# Table of change in volume per atom, substitution energy and distance to the site's neighbours for tantalum-doped crystals that contain oxygen

Here we compare 10 tantalum-doped crystals that contain oxygen. For each one the table gives the change in volume per atom, substitution energy and distance to the site's neighbours. The values come from PET-OMat-S calculations in UPET.

```
crystal     crystal structure                      defect  change in volume (%)  substitution energy (eV)  mean distance to neighbours (Å)
BaSn2PbO6               I-42m  Ta-doped, cell of 30 atoms                   0.2                      −4.5                            2.015
SnSO                    P2_13  Ta-doped, cell of 24 atoms                   0.4                      −3.6                            1.955
Bi2SeO2                I4/mmm  Ta-doped, cell of 25 atoms                   4.9                      −2.1                            1.950
MgTi2CdO6                  R3  Ta-doped, cell of 40 atoms                   0.8                       0.3                            2.016
TiO2                 I4_1/amd  Ta-doped, cell of 30 atoms                   1.6                       0.4                            1.991
ZrHfSiGeO8                I-4  Ta-doped, cell of 48 atoms                  −1.0                       2.1                            2.143
SrHfO3                   Pnma  Ta-doped, cell of 40 atoms                  −0.4                       2.3                            2.026
ZrO2                 P4_2/nmc  Ta-doped, cell of 24 atoms                  −2.1                       2.7                            1.946
Zr2SiGeO8                 I-4  Ta-doped, cell of 24 atoms                  −1.9                       3.1                            2.149
Hf2SiGeO8                 I-4  Ta-doped, cell of 24 atoms                  −1.3                       3.4                            2.153
```

The change in volume per atom and the substitution energy tend to move in opposite directions. A larger change in volume per atom usually goes with a lower substitution energy. Ta-doped BaSn2PbO6 has a change in volume per atom of 0.2 % and a substitution energy of −4.5 eV. Ta-doped TiO2 has a larger change in volume per atom, 1.6 %. Its substitution energy, 0.4 eV, is nonetheless higher. This pair goes against the trend. Another exception comes from Ta-doped Hf2SiGeO8 and Ta-doped ZrO2. The change in volume per atom of Ta-doped Hf2SiGeO8 is −1.3 %, and that of Ta-doped ZrO2 is −2.1 %. So Ta-doped Hf2SiGeO8 has the larger change in volume per atom. Still, its substitution energy of 3.4 eV is higher than the 2.7 eV of Ta-doped ZrO2. The substitution energy of Ta-doped Hf2SiGeO8 is 3.4 eV. This is the highest value here. The lowest value belongs to Ta-doped BaSn2PbO6, at −4.5 eV. Group the crystals. Those that contain germanium (3 of them) average 2.9 eV in substitution energy. The remaining ones average −0.6 eV.

All defects here are neutral, and we take their energies for atoms exchanged with the pure elements.